Calculated band gaps of crystals that contain sulfur

The table below holds 8 crystals that contain sulfur. Its columns give the band gaps. The values come from calculations with SCAN in VASP 6.6.1. The atomic positions and cells had already been relaxed with PBE+D3(BJ). The mean atomic mass is not a calculated result. It follows directly from the formula.

| crystal | structure | band gap (eV) | mean atomic mass (u) |
|---|---|---|---|
| NbMoSe2S2 | P3m1 | 0.00 | 68 |
| WSeS | P-6m2 | 0.89 | 98 |
| Ga2In2Se3S | P3m1 | 0.68 | 80 |
| TaSbS4 | P3m1 | 0.00 | 72 |
| VSbS4 | P3m1 | 0.00 | 50 |
| NbSbS4 | P3m1 | 0.00 | 57 |
| Sb2S3 | R-3m | 0.33 | 68 |
| Al2Tl2Se3S | P3m1 | 1.03 | 91 |

Among the crystals that contain selenium, 4 in all, the mean band gap is 0.65 eV. Among the remaining ones it is 0.08 eV. The mean atomic mass and the band gap tend to go together. A higher mean atomic mass mostly comes with a larger band gap. TaSbS4 and Sb2S3 do not fit the tendency. TaSbS4 has a higher mean atomic mass (72 u, against 68 u for Sb2S3). Its band gap is smaller all the same (0.00 eV, against 0.33 eV).